Below are the volume per atom, band gap and density of 10 crystals of space group P4_2/mnm. All values come from SCAN calculations run in VASP.

| crystal | volume per atom (Å³) | band gap (eV) | density (g/cm³) |
|---|---|---|---|
| MgS | 23.401 | 4.09 | 2.00 |
| BeO | 7.076 | 8.11 | 2.93 |
| MgSe | 27.099 | 3.27 | 3.16 |
| TiS2 | 19.576 | 0.00 | 3.17 |
| MgTe | 34.965 | 3.01 | 3.61 |
| SiO2 | 7.767 | 6.48 | 4.28 |
| TiSe2 | 22.664 | 0.00 | 5.03 |
| GeO2 | 9.412 | 2.16 | 6.15 |
| Ga3Co | 15.046 | 0.00 | 7.40 |
| Ga3Ir | 17.083 | 0.17 | 9.75 |

Sorting the crystals by volume per atom reveals no clear pattern in the density. Dividing the mean atomic mass (in u) by the volume per atom (in Å³) and multiplying by 1.6605 gives the density in g/cm³.